# Calculated mean nearest-neighbour distances of crystals that contain tin

For 17 crystals that contain tin, the table gives the mean nearest-neighbour distances as LDA calculations in VASP yield them. The mean atomic mass in the table follows from the formula and not from the calculations.

```
crystal,mean nearest-neighbour distance (Å),mean atomic mass (u)
Be2SiSnN4 (I-42m),1.79,28
CuPd5Sn6 (P-3m1),2.67,109
GeSnO4 (Pmn2_1),1.93,43
Ge2SnTeSe2 (I4/mmm),2.75,92
GeSn (Imm2),2.60,96
Si5Sn3 (Cm),2.46,62
Si4Sn (C2/m),2.38,46
Zn2GeSnO6 (R3),1.94,42
NiCu3Ag2Sn2 (Pm),2.62,88
TiSn2Se3S3 (P3m1),2.55,69
Cu2HgSnSe4 (I-42m),2.43,95
CoCu2Ag3Sn6 (P-3m1),2.61,102
BaSrTiSnO6 (P4mm),2.12,49
InAu2Sn (P-6m2),2.79,157
SiSn (P2_1),2.54,73
SiGeSn2N4 (Pmc2_1),1.89,49
RhSn (P2_13),2.67,111
```

Be2SiSnN4 has the smallest mean nearest-neighbour distance of the set and InAu2Sn the largest, with 1.79 Å and 2.79 Å. The table shows a tendency for the mean nearest-neighbour distance to increase along with the mean atomic mass. Cu2HgSnSe4 and TiSn2Se3S3 run against this trend: Cu2HgSnSe4 has the higher mean atomic mass (95 u against 69 u), yet its mean nearest-neighbour distance is smaller, 2.43 Å against 2.55 Å.